Ionisation energy, electron affinity and minimum direct gap in a set of films that contain barium

Here I have collected ionisation energy, electron affinity and minimum direct gap for 11 films that contain barium. All values were calculated with r2SCAN, using VASP. Structural relaxation was done beforehand with PBE.

| crystal | crystal structure | film | ionisation energy (eV) | electron affinity (eV) | minimum direct gap (eV) |
|---|---|---|---|---|---|
| Ba2Sr3O5(001) | – | 13 Å, Ba at the surface | 2.3 | 0.7 | 1.90 |
| BaF2(111) | fluorite | 14.5 Å | 7.6 | 0.7 | 6.88 |
| BaCl2(110) | fluorite | 15.5 Å | 6.5 | 1.0 | 5.53 |
| BaS(110) | rock salt | 13.7 Å | 4.0 | 1.8 | 2.36 |
| BaSe(110) | rock salt | 9.4 Å | 4.1 | 1.8 | 2.50 |
| BaTe(110) | rock salt | 22.6 Å | 4.1 | 2.5 | 1.63 |
| Ba2YTaO6(110) | Fm-3m | 12.0 Å | 5.4 | 2.5 | 2.88 |
| Ba2AgSb(110) | Heusler | 14.8 Å | 3.0 | 2.6 | 0.62 |
| BaSeS(010) | Cc | 7.4 Å | 3.9 | 2.6 | 1.37 |
| Ba2CaMoO6(110) | Fm-3m | 12.0 Å | 5.1 | 2.8 | 2.48 |
| BaCeO2F2(11-20) | R3m | 4.1 Å | 5.4 | 3.0 | 2.39 |

In most pairs of crystals, the one with the higher ionisation energy also has the larger minimum direct gap. BaSeS(010) and Ba2Sr3O5(001) go against this tendency. BaSeS(010) has the higher ionisation energy (3.9 eV against 2.3 eV), yet its minimum direct gap is smaller (1.37 eV against 1.90 eV). BaF2(111) has the largest minimum direct gap here, at 6.88 eV, and Ba2AgSb(110) the smallest, at 0.62 eV.